All values in the table below are results of calculations with LDA in Elk. They give the band gap and effective electron mass of 7 crystals that contain oxygen. All calculations use structures relaxed beforehand with PBE+D3(BJ).

| crystal | band gap (eV) | electron mass (mₑ) |
|---|---|---|
| Ge2CO2 (I-4m2) | 1.31 | 0.273 |
| CdSnO2 (P4mm) | 0.49 | 0.360 |
| SrSnO2 (P4mm) | 0.99 | 0.489 |
| MgSnO2 (P4mm) | 1.44 | 0.509 |
| SiCO4 (Cmmm) | 1.84 | 0.535 |
| MgPbO2 (P4mm) | 1.62 | 0.553 |
| LiBiO2 (P4mm) | 1.50 | 0.650 |

A larger effective electron mass goes, as a rule, with a larger band gap. An exception is LiBiO2 compared with SiCO4. Although LiBiO2 has the larger effective electron mass, 0.650 mₑ against 0.535 mₑ, its band gap of 1.50 eV is smaller than the 1.84 eV of SiCO4. The band gap ranges from 0.49 eV for CdSnO2 to 1.84 eV for SiCO4. A mean band gap of 0.97 eV is found for the 3 crystals that contain tin, and one of 1.57 eV for the rest.